**Calculated volume per atom, longitudinal speed of sound and transverse speed of sound: crystals that contain strontium**

In UPET, we ran PET-MAD-S 1.6 calculations on 10 crystals that contain strontium. The table holds the resulting volume per atom, longitudinal speed of sound and transverse speed of sound.

| crystal | structure | volume per atom (Å³) | longitudinal speed of sound (km/s) | transverse speed of sound (km/s) |
|---|---|---|---|---|
| Sr4H3F5 | P-43m | 16.17 | 5.2 | 3.0 |
| Sr3CdF8 | Pm-3m | 15.36 | 5.1 | 2.6 |
| Sr2PH | P4/mmm | 25.00 | 4.8 | 2.8 |
| Sr3PbF8 | Cmmm | 16.49 | 4.8 | 2.5 |
| SrPd2 | cubic Laves | 20.21 | 4.0 | 1.9 |
| Sr4Al3InSn4 | P3m1 | 29.65 | 3.9 | 2.3 |
| Sr2Ag2SbAs | P-6m2 | 26.76 | 3.8 | 2.2 |
| Sr2Ag2PbAs | P-6m2 | 27.61 | 3.3 | 1.9 |
| SrLaBi | I4/mmm | 36.30 | 3.1 | 1.8 |
| SrLa | R-3m | 42.47 | 2.4 | 1.4 |

The transverse speed of sound and the longitudinal speed of sound tend to move together in this table, although not every pair of crystals follows the pattern. Not every pair fits. Take Sr2Ag2SbAs (transverse speed of sound 2.2 km/s, longitudinal speed of sound 3.8 km/s) and SrPd2 (transverse speed of sound 1.9 km/s, longitudinal speed of sound 4.0 km/s): Sr2Ag2SbAs has the higher transverse speed of sound, yet its longitudinal speed of sound is lower. With 3.0 km/s, the transverse speed of sound of Sr4H3F5 is the highest in this table. The transverse speed of sound of SrLa, 1.4 km/s, is the lowest. The 3 crystals that contain fluorine have a mean transverse speed of sound of 2.7 km/s, the others one of 2.0 km/s.